# Lattice parameter a and density: calculated values for crystals of space group Pm-3m that contain carbon

The 9 crystals of space group Pm-3m that contain carbon in this table are compared by lattice parameter a and density. The calculations used rev-vdW-DF2 and were run in VASP.

| crystal | a (Å) | density (g/cm³) |
|---|---|---|
| Ti3VC4 | 4.27 | 5.16 |
| Zr3VC4 | 4.58 | 6.43 |
| AlFe3C | 3.74 | 6.57 |
| AlCo3C | 3.70 | 7.06 |
| Hf3VC4 | 4.53 | 11.32 |
| Hf3NbC4 | 4.59 | 11.65 |
| Ta3AlC | 4.27 | 12.37 |
| Ta3VC4 | 4.41 | 12.46 |
| Ta3NbC4 | 4.47 | 12.73 |

In this set of crystals, lattice parameter a and density appear to be unrelated.